**Computed band gaps of crystals of space group Cc**

Below are calculated band gaps for 17 crystals of space group Cc. The calculations used LDA and ran in GPAW. The crystal structures were relaxed beforehand with a different method, PBE. One column needs no calculation. The mean atomic mass comes straight from the formula.

| crystal | mean atomic mass (u) | band gap (eV) |
|---|---|---|
| SiO2 | 20.0 | 5.38 |
| GaP3O9 | 23.6 | 4.71 |
| Si3Ge3N8 | 29.6 | 3.22 |
| Si2GeN4 | 26.4 | 3.21 |
| Li2GeS3 | 30.4 | 2.17 |
| TiWO5 | 44.5 | 2.06 |
| HfSi2N4 | 41.5 | 1.82 |
| Al2GaP3 | 36.1 | 1.52 |
| Ga2S3 | 47.1 | 1.47 |
| BiSbS3 | 85.4 | 1.18 |
| LiPSe2 | 49.0 | 0.81 |
| Ga2Te2S | 85.3 | 0.62 |
| BiSbSe3 | 113.5 | 0.56 |
| BiSbTe3 | 142.7 | 0.21 |
| In2SbAs | 106.6 | 0.00 |
| CuPdIr2B2 | 96.0 | 0.00 |
| PdPtSi2 | 89.4 | 0.00 |

The band gap drops steadily in the series BiSbS3 1.18 eV, BiSbSe3 0.56 eV, BiSbTe3 0.21 eV. Each step replaces one element with the next one down the same group. The band gap and the mean atomic mass tend to move in opposite directions. Where the band gap is larger, the mean atomic mass is usually lower. BiSbSe3 and PdPtSi2 go against the trend. The band gap is 0.56 eV for BiSbSe3 and 0.00 eV for PdPtSi2. But the mean atomic mass is 113.5 u for BiSbSe3 and 89.4 u for PdPtSi2, so it is higher for BiSbSe3. Split the table in two. The 3 crystals that contain oxygen average 4.05 eV in band gap, the rest 1.20 eV.